Listed here are 12 crystals of space group Pmm2 with their mean nearest-neighbour distance and density. The values come from calculations with PET-OMat-S, run in UPET. Being fixed by the formula, the mean atomic mass is listed for reference and was not calculated.

```
crystal,mean nearest-neighbour distance (Å),mean atomic mass (u),density (g/cm³)
InAu6Sb,2.9711,177,15.2
Nb4Zn3Ga6Si3,2.6413,67,7.2
ZrHf2Ti4NbSi8,2.6305,60,6.2
Ni3Cu3Sn2,2.5934,76,9.2
Sc5In3N8,2.2575,43,5.8
Al4As3N,2.2029,43,3.7
Co5CuSn2,2.5388,74,9.4
YSc2AlN4,2.2153,33,4.6
Sr2ScTaO6,2.1329,50,6.0
RuMoSi2,2.4805,63,7.4
Ba2HfTiO6,2.1577,60,7.0
Si3Ge5,2.4187,56,4.1
```

The mean atomic mass and the density mostly rise together in this table. Compared with Sc5In3N8, Si3Ge5 has a higher mean atomic mass, 56 u against 43 u. Even so, its density of 4.1 g/cm³ is lower than that of Sc5In3N8, 5.8 g/cm³.

That Si3Ge5 is less dense than Sc5In3N8 while having heavier atoms follows from the volumes. Each atom of Si3Ge5 takes up 22.39 Å³, each atom of Sc5In3N8 12.09 Å³, and density is the mean atomic mass divided by this volume. InAu6Sb shows the highest density in the table (15.2 g/cm³), while Al4As3N shows the lowest (3.7 g/cm³).